Fermi velocity and volume per atom across a set of crystals of space group P4/mmm

For 16 crystals of space group P4/mmm, we calculated the Fermi velocity and volume per atom with AM05, running VASP 6.6.1. Here is what came out.

\begin{tabular}{lrr}
\hline
crystal & mean Fermi velocity (×10⁵ m/s) & volume per atom (Å³) \\
\hline
Ga2TeS & 9.374 & 21.266 \\
ZrHfCN & 8.579 & 11.977 \\
HfTaC2 & 8.034 & 11.453 \\
ZnNiAg2 & 6.437 & 14.156 \\
ZrWN2 & 6.205 & 10.736 \\
TaVC2 & 5.343 & 9.971 \\
InPbO2 & 5.022 & 16.207 \\
TaAlRu2 & 4.918 & 14.313 \\
HfTa & 4.489 & 19.457 \\
CoNiP2 & 3.906 & 10.920 \\
PdRh & 3.567 & 13.900 \\
ScTa & 3.417 & 19.456 \\
Co2SiGe & 3.378 & 11.183 \\
HfTi3 & 2.901 & 17.866 \\
ZnNiPd2 & 2.745 & 13.038 \\
Ti2ZnPd & 2.701 & 15.090 \\
\hline
\end{tabular}

Across these crystals, the Fermi velocity does not follow the volume per atom in any obvious direction. Compare ZnNiAg2 and PdRh. Their volume per atom values, 14.156 Å³ and 13.900 Å³, are nearly equal, whereas their Fermi velocity values, 6.437 ×10⁵ m/s and 3.567 ×10⁵ m/s, are clearly apart.